## Calculated outward shift of the neighbours and density of states near the Fermi level of point defects in crystals that contain nitrogen

For 14 point defects in crystals that contain nitrogen, outward shift of the neighbours and density of states near the Fermi level were calculated with VASP at the PBEsol level, and the results are collected below.

| crystal | crystal structure | defect | mean outward shift of neighbours (Å) | DOS within 0.4 eV of the Fermi level (states/eV per atom) |
|---|---|---|---|---|
| TaNbN2 | P-6 | Ta-on-Nb antisite (site 3 of 3), cell of 36 atoms | -0.008 | 0.12 |
| Zr2HfTiN4 | I4/mmm | Ti-on-Hf antisite, cell of 32 atoms | -0.015 | 0.38 |
| Nb2CN | Imm2 | N-on-C antisite, cell of 32 atoms | 0.000 | 0.46 |
| ZrTiN2 | R-3m | Zr vacancy, cell of 27 atoms | 0.037 | 0.29 |
| TaWMoN3 | P3m1 | N vacancy (next to 3 Ta and 3 W), cell of 23 atoms | -0.012 | 0.42 |
| WMoN2 | P6_3/mmc | Mo vacancy, cell of 31 atoms | 0.020 | 0.37 |
| ZrNbCN | P4/mmm | C vacancy, +3.6% biaxial strain in the (001) plane, cell of 31 atoms | 0.133 | 0.38 |
| HfTi4N5 | C2/m | N vacancy (next to 1 Hf and 5 Ti), cell of 29 atoms | 0.071 | 0.41 |
| TiN | NiAs type | N vacancy, cell of 35 atoms | 0.056 | 0.38 |
| Zr3Hf3CN5 | P2/m | Zr vacancy (next to 6 N), cell of 23 atoms | 0.075 | 0.21 |
| Nb2VN3 | R32 | Nb-on-V antisite, cell of 24 atoms | 0.034 | 0.18 |
| ZrHf3N4 | P4/mmm | Zr-on-Hf antisite (site 2 of 2), cell of 32 atoms | 0.032 | 0.31 |
| ZrHfCN | R-3m | C-on-N antisite (next to 6 Hf), cell of 32 atoms | -0.011 | 0.22 |
| HfN | rock salt | Hf vacancy, cell of 31 atoms | 0.051 | 0.28 |

Ranked by density of states near the Fermi level, the N-on-C antisite in Nb2CN stands at the top with 0.46 states/eV per atom and the Ta-on-Nb antisite in TaNbN2 at the bottom with 0.12 states/eV per atom. Across these crystals, density of states near the Fermi level does not follow outward shift of the neighbours in any obvious way.